# Calculated maximum gap near the Fermi level, substitution energy and change in volume per atom for point defects in crystals that contain aluminium

The table below lists the maximum gap near the Fermi level, substitution energy and change in volume per atom of 12 point defects in crystals that contain aluminium. I calculated all values with r2SCAN in VASP.

```
crystal     crystal structure                      defect  max. gap near the Fermi level (eV)  substitution energy (eV)  change in volume (%)
LuAl2BiO6                  R3  Sc-doped, cell of 40 atoms                               3.876                     -6.08                  -1.4
BaAl2Sb2O7                R32  Ga-doped, cell of 48 atoms                               3.733                      3.25                   0.6
Al2CdSe4                  I-4  Mg-doped, cell of 35 atoms                               2.595                      1.10                   0.5
TaAlO4                   Cmmm  Zn-doped, cell of 24 atoms                               2.594                      6.05                   2.5
AlGa5N6                    R3  As-doped, cell of 48 atoms                               2.179                      3.41                   3.2
AlBN2                    P3m1  Ge-doped, cell of 36 atoms                               2.057                      2.81                   4.0
AlSb              zinc blende   P-doped, cell of 32 atoms                               1.427                     -0.60                  -2.3
Al2GaInN4               P-42m  Hg-doped, cell of 32 atoms                               1.319                      6.81                   3.1
Al4SbAs3                 Pmm2  Te-doped, cell of 32 atoms                               1.224                      0.56                  -0.3
Al2GaIn3N6                 Cm   C-doped, cell of 24 atoms                               0.845                      3.75                   0.8
AlCuTe2                 I-42d  Ge-doped, cell of 32 atoms                               0.821                      1.80                   0.9
Al3GaSb3As                R3m  Pb-doped, cell of 32 atoms                               0.310                      1.24                   2.4
```

Of all the crystals in the table, Hg-doped Al2GaInN4 has the highest substitution energy, 6.81 eV. The lowest substitution energy, -6.08 eV, belongs to Sc-doped LuAl2BiO6. I see a general tendency for the change in volume per atom to be larger when the substitution energy is higher. It is a tendency, not a law.

The rule does not hold for Ga-doped BaAl2Sb2O7 compared with Pb-doped Al3GaSb3As. Its substitution energy is higher (3.25 eV versus 1.24 eV), but its change in volume per atom is smaller (0.6 % versus 2.4 %). A second exception involves Zn-doped TaAlO4 and Ge-doped AlBN2: Zn-doped TaAlO4 has the higher substitution energy (6.05 eV against 2.81 eV), yet its change in volume per atom of 2.5 % is smaller than the 4.0 % of Ge-doped AlBN2. Averaging the substitution energy gives 4.20 eV for the 4 crystals that contain nitrogen and 0.92 eV for all the others. I treat the defects as neutral and quote their energies for atoms exchanged with the pure elements.